# Calculated minimum direct gaps for crystals of space group I4mm

For 12 crystals of space group I4mm, minimum direct gaps were calculated with PBE, using GPAW. The table gives the results. These calculations used structures already relaxed with PBEsol. Mean atomic masses come from the formulas, not from the calculations.

```json
[
  {"crystal": "ScAlGaN3", "mean atomic mass (u)": 30.61, "minimum direct gap (eV)": 0.8},
  {"crystal": "BaCaTiO4", "mean atomic mass (u)": 41.32, "minimum direct gap (eV)": 2.1},
  {"crystal": "TiWO5", "mean atomic mass (u)": 44.53, "minimum direct gap (eV)": 0.7},
  {"crystal": "HfTiGe2O6", "mean atomic mass (u)": 46.76, "minimum direct gap (eV)": 2.6},
  {"crystal": "LaScGaN3", "mean atomic mass (u)": 49.27, "minimum direct gap (eV)": 0.3},
  {"crystal": "ZrWO5", "mean atomic mass (u)": 50.72, "minimum direct gap (eV)": 1.4},
  {"crystal": "ZrTiPb2O6", "mean atomic mass (u)": 64.95, "minimum direct gap (eV)": 2.6},
  {"crystal": "BaPCl", "mean atomic mass (u)": 67.92, "minimum direct gap (eV)": 0.4},
  {"crystal": "HfTiPb2O6", "mean atomic mass (u)": 73.68, "minimum direct gap (eV)": 2.6},
  {"crystal": "ZrHfPb2O6", "mean atomic mass (u)": 78.01, "minimum direct gap (eV)": 2.6},
  {"crystal": "BaBiBrO2", "mean atomic mass (u)": 91.64, "minimum direct gap (eV)": 2.4},
  {"crystal": "Pb3TeSeS", "mean atomic mass (u)": 143.37, "minimum direct gap (eV)": 0.3}
]
```

No clear link between minimum direct gap and mean atomic mass appears here. Averaged over the 8 crystals that contain oxygen, the minimum direct gap comes to 2.1 eV. Over the others it comes to 0.5 eV.